Calculated mean nearest-neighbour distance, lattice parameter c and density of states near the Fermi level for crystals of space group P4_2/mnm

What follows is a table of mean nearest-neighbour distance, lattice parameter c and density of states near the Fermi level for 7 crystals of space group P4_2/mnm, computed with r2SCAN in the unnamed code. The column for mean atomic mass doesn't depend on the calculations at all, only on the formula.

| crystal | mean nearest-neighbour distance (Å) | c (Å) | DOS within 0.2 eV of the Fermi level (states/eV per atom) | mean atomic mass (u) |
|---|---|---|---|---|
| VO2 | 1.9098 | 2.830 | 0.454 | 27.6 |
| TiSe2 | 2.4917 | 3.568 | 0.136 | 68.6 |
| TaO2 | 2.0017 | 2.858 | 0.374 | 71.0 |
| NbO2 | 2.0070 | 2.895 | 0.471 | 41.6 |
| TiS2 | 2.3693 | 3.424 | 0.076 | 37.3 |
| MoO2 | 1.9980 | 3.189 | 0.203 | 42.6 |
| CuO | 1.9014 | 2.999 | 0.989 | 39.8 |

For TiS2 the density of states near the Fermi level is 0.076 states/eV per atom, the lowest in the set, whereas CuO reaches 0.989 states/eV per atom, the highest. There is a tendency for density of states near the Fermi level and mean nearest-neighbour distance to move in opposite directions: where the density of states near the Fermi level is higher, the mean nearest-neighbour distance is usually smaller. Not every crystal follows the trend. For NbO2 the density of states near the Fermi level is 0.471 states/eV per atom, higher than the 0.203 states/eV per atom of MoO2, and still its mean nearest-neighbour distance (2.0070 Å) is larger than that of MoO2 (1.9980 Å). Going down the group in VO2 0.454 states/eV per atom, NbO2 0.471 states/eV per atom, TaO2 0.374 states/eV per atom, the density of states near the Fermi level doesn't change in one direction all the way.